### Point defects in crystals that contain sulfur, defect formation energy and maximum gap near the Fermi level

The table below gives defect formation energy and maximum gap near the Fermi level for 14 point defects in crystals that contain sulfur, all calculated with PBE using VASP.

| crystal | crystal structure | defect | defect formation energy (eV) | max. gap near the Fermi level (eV) |
|---|---|---|---|---|
| CaS | R-3m | Ca interstitial, +1.2% biaxial strain in the (111) plane, cell of 33 atoms | 4.174 | 2.485 |
| CdHgS2 | Cm | S vacancy (site 1 of 6), cell of 35 atoms | 1.599 | 1.015 |
| Ga3InS6 | R3 | In-on-Ga antisite (site 3 of 3), cell of 30 atoms | 0.112 | 0.327 |
| SnSeS | – | S vacancy, sheet, cell of 35 atoms | 1.210 | 0.323 |
| RbLaS2 | R-3m | Rb vacancy, −2% biaxial strain in the (0001) plane, cell of 27 atoms | 3.356 | 2.722 |
| GaInS2 | – | Ga-on-In antisite, sheet, cell of 36 atoms | -0.379 | 1.760 |
| Ga2SeS | – | Se-on-S antisite, sheet, cell of 48 atoms | 0.085 | 1.761 |
| Zn4Te2SeS | Cm | Zn-on-S antisite, cell of 32 atoms | 3.757 | 0.695 |
| Mg2SeS | P-4m2 | S-on-Se antisite, cell of 32 atoms | -0.333 | 2.741 |
| Lu2CdS4 | spinel | Lu vacancy, cell of 27 atoms | 8.079 | 1.383 |
| Sn2SeS3 | – | S-on-Se antisite, sheet, cell of 36 atoms | -0.075 | 1.253 |
| BaPt2S3 | P4_12_12 | Li interstitial, cell of 25 atoms | -0.033 | 1.009 |
| NaS2 | I-42d | Na vacancy (4-fold site), cell of 23 atoms | 2.701 | 1.801 |
| Sn4SeS7 | R3m | Se-on-Sn antisite (next to 6 S), cell of 24 atoms | 2.123 | 0.970 |

The largest maximum gap near the Fermi level in the table belongs to the S-on-Se antisite in Mg2SeS (2.741 eV), the smallest to the S vacancy in SnSeS (0.323 eV). I see no clear relation between defect formation energy and maximum gap near the Fermi level in this table. For the crystals that contain tin, 3 in all, the maximum gap near the Fermi level averages 0.849 eV. For the remaining ones it averages 1.609 eV.

Defect energies are for neutral defects, with atoms exchanged with the pure elements.